Here we compare density of states near the Fermi level and substitution energy for 11 cadmium-doped crystals. The values come from calculations with PBE, run in SIESTA 5.4.2.

```
crystal,crystal structure,defect,DOS within 0.4 eV of the Fermi level (states/eV per atom),substitution energy (eV)
GaIn2SbAs2,P3m1,"Cd-doped, cell of 24 atoms",0.14,0.4
Li,R-3m,"Cd-doped, cell of 48 atoms",0.46,-0.8
ZrAl3,I4/mmm,"Cd-doped, cell of 32 atoms",0.28,0.8
InAgAu3,P3m1,"Cd-doped, cell of 30 atoms",0.37,0.2
LiAg2AsO4,I-42m,"Cd-doped, cell of 32 atoms",0.05,-0.9
MgAg,CsCl type,"Cd-doped, cell of 32 atoms",0.28,0.3
GaTe,NiAs type,"Cd-doped, cell of 36 atoms",0.29,-0.1
TiTaAl2,P2/m,"Cd-doped, cell of 36 atoms",0.88,0.8
La3Sn,Cu3Au type,"Cd-doped, cell of 32 atoms",1.18,1.3
Ga2InBP4,P3m1,"Cd-doped, cell of 32 atoms",0.08,0.3
Al3Ga3PN5,P3m1,"Cd-doped, cell of 36 atoms",0.03,0.9
```

At the top of the range is Cd-doped La3Sn, with the highest density of states near the Fermi level: 1.18 states/eV per atom. At the bottom is Cd-doped Al3Ga3PN5, with 0.03 states/eV per atom. Knowing the substitution energy of a crystal here does not help predict its density of states near the Fermi level. Of the crystals listed, 4 contain gallium. On average their density of states near the Fermi level is 0.14 states/eV per atom, against 0.50 states/eV per atom for the rest. Each defect is neutral. The energies count atoms as exchanged with the pure elements.